The values of maximum zone-centre phonon frequency without LO shift, density and band gap below were calculated, not measured. They cover 11 crystals of space group P4/mmm that contain chlorine and were obtained with PBEsol in GPAW.

| crystal | max. phonon at Γ, no LO shift (cm⁻¹) | density (g/cm³) | band gap (eV) |
|---|---|---|---|
| Li2BrCl | 288 | 2.942 | 5.5 |
| Cs2PdCl4 | 326 | 3.415 | 1.8 |
| K2PtCl4 | 333 | 3.466 | 1.8 |
| LiCuCl2 | 246 | 3.689 | 1.3 |
| Cs2LiBiCl6 | 255 | 3.749 | 1.3 |
| LiInCl2 | 218 | 3.780 | 1.5 |
| NaAgCl2 | 216 | 4.035 | 1.1 |
| Cs2BrCl | 122 | 4.380 | 4.7 |
| CsGeI2Cl | 79 | 4.529 | 0.2 |
| Cu4BN2Cl | 1360 | 5.734 | 0.0 |
| LiAuCl2 | 222 | 6.449 | 0.3 |

LiAuCl2 has the highest density in the table, at 6.449 g/cm³. Li2BrCl has the lowest, at 2.942 g/cm³. On the whole, the density drops as the band gap rises. Cs2BrCl and LiCuCl2 go against the tendency. The band gap is larger for Cs2BrCl, at 4.7 eV against 1.3 eV. Its density is still higher, at 4.380 g/cm³ against 3.689 g/cm³.